### Calculated values of band gaps for crystals of four elements

The band gaps of 16 crystals of four elements were computed at the revPBE+D3(BJ) level with CP2K 2026.2. The table below gives the results. The crystal structures had been relaxed with r2SCAN before these calculations. The mean atomic mass column followed directly from each formula and was not calculated.

<table>
<tr><th>crystal</th><th>band gap (eV)</th><th>mean atomic mass (u)</th></tr>
<tr><td>Cs2NaBiI6 (Fm-3m)</td><td>2.01</td><td>125.92</td></tr>
<tr><td>Al2GaIn3As6 (Pm)</td><td>0.32</td><td>76.47</td></tr>
<tr><td>Ba3Al3SiGe2 (R32)</td><td>0.00</td><td>74.03</td></tr>
<tr><td>AlGaInAs3 (Pm)</td><td>0.47</td><td>72.72</td></tr>
<tr><td>Ba3Al3Si2Ge (R32)</td><td>0.00</td><td>69.08</td></tr>
<tr><td>Al2Ga3InAs6 (Pm)</td><td>0.62</td><td>68.96</td></tr>
<tr><td>KAg2AsO4 (I-42m)</td><td>0.41</td><td>49.22</td></tr>
<tr><td>SrCaPCl (P4/mmm)</td><td>0.45</td><td>48.53</td></tr>
<tr><td>Mg2ZnHgO4 (Amm2)</td><td>0.72</td><td>47.32</td></tr>
<tr><td>SiGe2Sn3N8 (Pm)</td><td>1.20</td><td>45.82</td></tr>
<tr><td>Zn4SiGe3N8 (P1)</td><td>2.15</td><td>38.72</td></tr>
<tr><td>AlIn3P2O10 (P1)</td><td>2.53</td><td>37.09</td></tr>
<tr><td>SrAl2SnO6 (I-42m)</td><td>1.03</td><td>35.63</td></tr>
<tr><td>AlInPO5 (P1)</td><td>3.14</td><td>31.60</td></tr>
<tr><td>CaAl2SnO6 (R32)</td><td>1.28</td><td>30.87</td></tr>
<tr><td>Al3InP2O10 (P1)</td><td>3.72</td><td>26.11</td></tr>
</table>

The mean atomic mass mostly fell as the band gap rose across the table. Cs2NaBiI6 (band gap 2.01 eV, mean atomic mass 125.92 u) and SrCaPCl (band gap 0.45 eV, mean atomic mass 48.53 u) did not fit: the crystal with the larger band gap had the higher mean atomic mass. For the 4 entries that contain phosphorus, the mean band gap came to 2.46 eV. For the others it came to 0.85 eV.

Band gaps calculated with revPBE+D3(BJ) are usually smaller than measured ones.